## Calculated distance to the site's neighbours and change in volume per atom of point defects in crystals that contain tellurium

We begin with a table of 11 point defects in crystals that contain tellurium and their distance to the site's neighbours and change in volume per atom. The values come from calculations with PBE, carried out in the unnamed plane-wave code.

| crystal | crystal structure | defect | mean distance to neighbours (Å) | change in volume (%) |
|---|---|---|---|---|
| MnNiTeSe | P3m1 | 11.1% P | 2.2707 | −2.421 |
| InMo3Te3 | P6_3/m | 16.7% Se | 2.6739 | −1.638 |
| CdHg3Te4 | P-43m | 6.25% As | 2.6206 | −1.606 |
| TeSe | C2 | Sb-doped, cell of 36 atoms | 2.6972 | −0.812 |
| Cd5Te4Se | R3m | 25% Sb | 2.8678 | −0.713 |
| MgMnTe2 | P-4m2 | Fe-doped, cell of 32 atoms | 2.6580 | −0.629 |
| Te | P3_221 | Bi-doped, cell of 27 atoms | 3.0335 | −0.300 |
| CdPbTe2 | R-3m | Bi-doped, cell of 28 atoms | 3.2007 | 0.004 |
| GePb3TeSe3 | Cm | 8.33% Cl | 3.2486 | 0.185 |
| LiGaTe2 | R3m | 14.3% Hg | 2.8820 | 1.957 |
| Ge2BiSb3Te8 | P1 | B-doped, cell of 28 atoms | 3.0672 | 2.532 |

The change in volume per atom of B-doped Ge2BiSb3Te8, 2.532 %, is the largest in the table, while that of MnNiTeSe with 11.1% P, −2.421 %, is the smallest. There is a tendency in the table for the distance to the site's neighbours to be larger where the change in volume per atom is larger.

The tendency is not without exceptions. Compare Fe-doped MgMnTe2 with Sb-doped TeSe: the change in volume per atom of Fe-doped MgMnTe2, −0.629 %, is larger than the −0.812 % of Sb-doped TeSe, and yet the distance to the site's neighbours of Fe-doped MgMnTe2, 2.6580 Å, is smaller than that of Sb-doped TeSe, 2.6972 Å. The tendency does not hold for LiGaTe2 with 14.3% Hg and Bi-doped CdPbTe2 either. Of the two, LiGaTe2 with 14.3% Hg has the larger change in volume per atom, 1.957 % against 0.004 % for Bi-doped CdPbTe2, while its distance to the site's neighbours, 2.8820 Å, is smaller than the 3.2007 Å found for Bi-doped CdPbTe2.